The following values of transverse speed of sound and volume per atom were calculated for 8 crystals of space group Imm2 that contain carbon with PET-MAD-S 1.6, using UPET.

| crystal | transverse speed of sound (km/s) | volume per atom (Å³) |
|---|---|---|
| GePb5C4 | 2.1 | 21.102 |
| SnPb2C3 | 2.7 | 17.844 |
| Zr3Hf2SiCN3 | 3.8 | 13.589 |
| Ti2Mo2CN | 3.6 | 12.416 |
| HfTaNbC3 | 3.8 | 11.501 |
| Mo2Si3C5 | 4.0 | 11.343 |
| Si4GeC5 | 6.7 | 10.659 |
| TiNb2CN2 | 4.4 | 10.630 |

GePb5C4 shows the largest volume per atom, 21.102 Å³, while TiNb2CN2 shows the smallest volume per atom, 10.630 Å³. The transverse speed of sound is mostly lower where the volume per atom is larger, though not in every case. Zr3Hf2SiCN3 and Ti2Mo2CN run against this tendency: Zr3Hf2SiCN3 has the larger volume per atom (13.589 Å³ against 12.416 Å³), yet its transverse speed of sound is higher (3.8 km/s against 3.6 km/s). The volume per atom of Si4GeC5 (10.659 Å³) is close to that of TiNb2CN2 (10.630 Å³), whereas the transverse speed of sound differs markedly, at 6.7 km/s and 4.4 km/s.

Some of these crystals exist only on paper, and calculations of this type do not tell whether all of them can be made.